The table lists 13 crystals that contain arsenic with their minimum direct gaps, calculated with HSE06@PBE in GPAW 26.7.0. The crystal structures had been relaxed beforehand with rev-vdW-DF2. The mean atomic mass requires no calculation beyond the formula.

\begin{tabular}{lrrr}
\hline
crystal & structure & mean atomic mass (u) & minimum direct gap (eV) \\
\hline
PbAs2Se5C & P3m1 & 84.88 & 0.34 \\
As4Te3S3 & Cm & 77.87 & 0.85 \\
GaAsP2Se6 & P2\_1 & 68.04 & 1.16 \\
Sn4AsClF4 & Cm & 66.12 & 1.04 \\
As2TeO2 & R3m & 61.89 & 0.87 \\
AlB2As3 & Cmcm & 45.56 & 1.12 \\
BAs & P3m1 & 42.87 & 1.10 \\
BAs & zinc blende & 42.87 & 4.07 \\
GaAsP2S6 & P2\_1 & 39.90 & 1.59 \\
GaB3As2N2 & Pmm2 & 35.00 & 1.08 \\
LiAsO2 & P4mm & 28.46 & 2.82 \\
AsF5 & I4/m & 28.32 & 5.91 \\
B8AsN7 & Fmm2 & 16.22 & 2.95 \\
\hline
\end{tabular}

Where the mean atomic mass is higher, the minimum direct gap is mostly smaller. GaAsP2Se6 and GaB3As2N2 run against this. GaAsP2Se6 has the higher mean atomic mass (68.04 u against 35.00 u), but its minimum direct gap, 1.16 eV, is larger than the 1.08 eV of GaB3As2N2. The minimum direct gap ranges from 0.34 eV for PbAs2Se5C to 5.91 eV for AsF5. The mean atomic mass of LiAsO2 (28.46 u) is close to that of AsF5 (28.32 u). Their minimum direct gaps, 2.82 eV and 5.91 eV, differ clearly.